**Calculated elastic constant C12, maximum zone-centre phonon frequency without LO shift, elastic constant C11 and shear modulus for crystals of four elements**

The table lists elastic constant C12, maximum zone-centre phonon frequency without LO shift, elastic constant C11 and shear modulus for 15 crystals of four elements, calculated with MACE-MPA-0 in MACE 0.3.16.

```
crystal,structure,C12 (GPa),"max. phonon at Γ, no LO shift (cm⁻¹)",C11 (GPa),shear modulus (GPa)
AlInBiAs,P3m1,31.33,267.11,46.8,10.8
Ga2In2Sb3As,R3m,30.73,215.34,79.2,20.9
BaCa2PbS,P4/mmm,15.58,235.08,60.9,15.3
V3Ga2Fe3C2,P-4m2,114.49,640.85,362.9,90.9
LaTaSi2O8,I-4,195.18,819.82,309.0,41.3
AlInSbN,P3m1,44.83,605.66,75.4,20.8
GeSnTeS,R3m,24.28,199.39,66.6,14.6
YFeBC,P4mm,89.52,1066.97,243.8,26.5
HfAlCoRh,P4mm,136.46,299.76,233.1,53.7
Ta3Nb2VN6,P3,232.28,528.30,373.0,82.1
Sc2Hf3BC4,R3m,116.35,631.45,352.5,110.8
ZrTaPb2O6,Fm-3m,102.07,673.45,253.1,54.6
Mg2CdHg3O6,R3,66.40,510.17,103.9,18.2
VCo2MoP4,P-6m2,164.71,353.57,315.0,103.7
TiNbCo8W2,R3m,170.79,353.55,349.3,88.6
```

The shear modulus ranges from 10.8 GPa for AlInBiAs to 110.8 GPa for Sc2Hf3BC4. There is a general tendency for a higher elastic constant C11 to go with a higher shear modulus. The tendency does not hold for Ta3Nb2VN6 and VCo2MoP4. Although the elastic constant C11 of Ta3Nb2VN6 is higher (373.0 GPa compared with 315.0 GPa), its shear modulus of 82.1 GPa is lower than the 103.7 GPa of VCo2MoP4. With elastic constants C11 of 309.0 GPa and 315.0 GPa, LaTaSi2O8 and VCo2MoP4 are almost alike in this respect, but the shear modulus is 41.3 GPa for LaTaSi2O8 and 103.7 GPa for VCo2MoP4. The mean shear modulus is 92.2 GPa for the 3 crystals that contain vanadium and 39.7 GPa for all other entries.

Not every crystal in this set has necessarily been made, and some exist only on paper. Calculations of this kind cannot settle whether they can be.